# Crystals of space group Cm, volume per atom and band gap from calculation

The table lists the calculated volume per atom and band gap of 13 crystals of space group Cm, obtained with SCAN in VASP.

```
crystal     volume per atom (Å³)  band gap (eV)
Hg7Te5SeS                 32.096          0.000
NbBiSe4                   27.148          0.000
BiAsSe4                   27.098          0.000
VBiSe4                    25.294          0.000
AlInSe3                   24.434          1.065
Ga5InAs3P3                22.294          0.961
Ga2AsP                    21.428          1.211
SiGe                      21.322          0.676
AlInS3                    20.962          1.950
SiGeN2O                   12.875          4.226
Sc3Al2GaN6                12.143          2.691
ZrHf5C3N3                 11.926          0.000
AlInO3                    11.028          2.647
```

The volume per atom of Sc3Al2GaN6 (12.143 Å³) is close to that of ZrHf5C3N3 (11.926 Å³), while the band gap is 2.691 eV and 0.000 eV respectively. The band gap broadly runs against the volume per atom: crystals whose volume per atom is larger mostly have a smaller band gap.

The tendency does not hold for AlInSe3 and ZrHf5C3N3: the volume per atom of AlInSe3 is larger (24.434 Å³ against 11.926 Å³), while its band gap is larger (1.065 eV against 0.000 eV). The mean band gap is 0.213 eV for the 5 crystals that contain selenium and 1.795 eV for the remainder.